# Survey of ionisation energy, electron affinity and band gap across films with (100) faces

The table lists 8 films with (100) faces with their ionisation energy, electron affinity and band gap. All values were calculated with r2SCAN in VASP 6.6.1. Each structure had first been relaxed with a different method, PBE.

| crystal | crystal structure | film | ionisation energy (eV) | electron affinity (eV) | band gap (eV) |
|---|---|---|---|---|---|
| SiGe5(100) | Imm2 | 8.1 Å, H-capped | 4.7 | 3.4 | 1.3 |
| Si(100) | C2/m | 10.4 Å, H-capped | 5.0 | 3.6 | 1.4 |
| In2Se3(100) | Imm2 | 10.4 Å | 5.9 | 4.5 | 1.5 |
| Ga2In3P5(100) | I-4m2 | 8.2 Å | 5.4 | 3.9 | 1.5 |
| Cd3Se2S(100) | Imm2 | 6.5 Å | 6.0 | 4.1 | 1.9 |
| SiO2(100) | C222_1 | 13.1 Å | 6.8 | 4.7 | 2.1 |
| ZrO2(100) | P4_2/mnm | 4.9 Å | 7.9 | 3.2 | 4.7 |
| Al2O3(100) | C2/m | 17.4 Å | 7.2 | 2.2 | 5.0 |

The band gap reaches its maximum for Al2O3(100) and its minimum for SiGe5(100). The two values are 5.0 eV and 1.3 eV. A trend is visible. Crystals with a larger band gap mostly show a higher ionisation energy. Compare Al2O3(100) and ZrO2(100). The band gap of Al2O3(100) is larger, at 5.0 eV against 4.7 eV. Yet its ionisation energy is lower: 7.2 eV against 7.9 eV. Consider the 3 crystals that contain oxygen. Their mean band gap is 3.9 eV. The remaining crystals average 1.5 eV.